Computed effective electron mass, minimum direct gap and effective hole mass of selected crystals that contain sulfur

Using LDA in GPAW 26.7.0, I worked out the effective electron mass, minimum direct gap and effective hole mass for 10 crystals that contain sulfur, and these calculated values make up the table below. Prior to the calculations reported here, each structure was relaxed with r2SCAN+D3(BJ). It should be said that the mean atomic mass is taken from the formula and is not an output of the calculations.

| crystal | structure | mean atomic mass (u) | electron mass (mₑ) | minimum direct gap (eV) | hole mass (mₑ) |
|---|---|---|---|---|---|
| SbSBr | Pnma | 77.91 | 0.375 | 1.666 | 0.8 |
| WSeS | P-3m1 | 98.29 | 0.524 | 1.646 | 0.8 |
| BiSbS2I2 | Pmn2_1 | 108.11 | 0.316 | 1.544 | 0.6 |
| PtSnS4 | C2/m | 73.67 | 0.416 | 1.216 | 0.5 |
| ZrHfSn2S8 | Pm | 63.63 | 0.703 | 1.136 | 0.7 |
| Ga6Se5S | Cm | 70.44 | 0.118 | 0.848 | 0.2 |
| Pt2SnSe3S3 | P3m1 | 93.55 | 0.451 | 0.840 | 1.1 |
| Ga7InSe7S | P3m1 | 74.23 | 0.109 | 0.682 | 0.2 |
| In3Se2S | Cm | 89.08 | 0.084 | 0.360 | 0.1 |
| In4Se3S | C2/m | 91.03 | 0.073 | 0.328 | 0.1 |

There is a general tendency for the effective hole mass to be larger where the minimum direct gap is larger. BiSbS2I2 goes against this. Its minimum direct gap is larger than that of Pt2SnSe3S3 (1.544 eV against 0.840 eV), yet its effective hole mass is smaller (0.6 mₑ against 1.1 mₑ). Although the minimum direct gap of Ga6Se5S (0.848 eV) is very close to that of Pt2SnSe3S3 (0.840 eV), the effective hole mass is quite different: 0.2 mₑ against 1.1 mₑ. Averaged over the 3 crystals that contain indium, the minimum direct gap is 0.457 eV, compared with 1.271 eV for the rest.